For 12 crystals of space group Fm-3m that contain fluorine, the table gives the minimum direct gap, lattice parameter a and density calculated with vdW-DF-cx in SIESTA. Mean atomic masses in the table follow from the formulas and are not results of the calculations.

```
crystal    mean atomic mass (u)  minimum direct gap (eV)  a (Å)  density (g/cm³)
K2NiF6                    27.88                      1.6   8.13              3.1
K2NaRhF6                  31.81                      1.9   8.39              3.6
Cs2NaYF6                  49.17                      7.2   9.09              4.3
CaHfF6                    41.57                      7.5   8.53              3.6
Na2NiF6                   24.30                      1.4   7.61              3.3
CaSiF6                    22.77                      7.4   7.93              2.4
Rb2NaYF6                  39.68                      6.8   8.93              3.7
CaSnF6                    34.10                      5.1   8.53              2.9
Rb2NaRhF6                 41.08                      1.9   8.50              4.4
CaZrF6                    30.66                      6.8   8.56              2.6
NaTl2RhF6                 64.86                      1.7   8.50              7.0
CaTiF6                    25.24                      4.8   8.28              2.4
```

- Density rises at each step along CaTiF6 2.4 g/cm³, CaZrF6 2.6 g/cm³, CaHfF6 3.6 g/cm³, where one element moves down its group.
- As a rule, a higher mean atomic mass goes with a higher density in this table, though not in every case.
- Against the tendency, CaZrF6 has a higher mean atomic mass than Na2NiF6 (30.66 u against 24.30 u) and still a density that is lower, 2.6 g/cm³ against 3.3 g/cm³.
- CaZrF6 has heavier atoms than Na2NiF6, yet it is less dense. The reason is the volume per atom, 19.63 Å³ for CaZrF6 against 12.26 Å³ for Na2NiF6, since density equals mean atomic mass over volume per atom.
- Density averages 5.0 g/cm³ among the 3 crystals that contain rhodium and 3.1 g/cm³ among the others.